Table contents: density, volume per atom and density of states near the Fermi level of 8 crystals that contain tellurium, from LDA calculations performed with CP2K.

```
crystal            density (g/cm³)  volume per atom (Å³)  DOS within 0.2 eV of the Fermi level (states/eV per atom)
YGaGe2Te5 (R3m)              6.254                  27.8                                                        0.4
GaTe (rock salt)             6.791                  24.1                                                        0.4
HgSnTeSe (P4/mmm)            8.341                  26.2                                                        0.3
Hg2TeS (P4/mmm)              9.878                  23.6                                                        0.5
Ga2Te2Se (R-3m)              6.591                  23.9                                                        0.4
MgTe2 (R-3m)                 4.788                  32.3                                                        0.2
Mg5TeS4 (R-3m)               3.319                  18.9                                                        0.1
Bi2Te (P4/nmm)               9.928                  30.4                                                        0.6
```

Among the listed crystals, density is highest for Bi2Te (9.928 g/cm³) and lowest for Mg5TeS4 (3.319 g/cm³). The data show a general trend of density rising with density of states near the Fermi level. YGaGe2Te5 deviates from this trend: its density of states near the Fermi level (0.4 states/eV per atom) exceeds that of HgSnTeSe (0.3 states/eV per atom), yet its density (6.254 g/cm³) is lower than that of HgSnTeSe (8.341 g/cm³).